# Calculated effective electron mass and band gap for crystals that contain oxygen

The table lists 9 crystals that contain oxygen with their effective electron mass and band gap, calculated with WC in SIESTA. Before these calculations, the crystal structures had been relaxed with PBE. The mean atomic mass needs no calculation beyond the formula itself.

| crystal | structure | electron mass (mₑ) | mean atomic mass (u) | band gap (eV) |
|---|---|---|---|---|
| Lu2O3 | C2/m | 0.383 | 80 | 3.892 |
| MgCdC2O6 | R-3 | 0.874 | 26 | 3.403 |
| BaCaZr2O6 | P4/mmm | 0.489 | 46 | 3.068 |
| La2YAl3O9 | P-3m1 | 0.511 | 39 | 3.137 |
| LuScIn2O6 | P-3m1 | 0.284 | 55 | 1.745 |
| Sr2ZrTiO6 | P4/mmm | 0.591 | 41 | 2.239 |
| LaAl2BiO6 | R32 | 0.317 | 50 | 2.543 |
| AlInO3 | R3c | 0.270 | 38 | 2.202 |
| LaLuAl2O6 | R32 | 1.638 | 46 | 4.762 |

The band gap ranges from 1.745 eV for LuScIn2O6 to 4.762 eV for LaLuAl2O6. Comparing any two crystals, the one with the larger band gap usually has the larger effective electron mass too. For Lu2O3 and Sr2ZrTiO6, the band gap is 3.892 eV and 2.239 eV, and the effective electron mass is 0.383 mₑ and 0.591 mₑ. Here the crystal with the larger band gap has the smaller effective electron mass, against the tendency.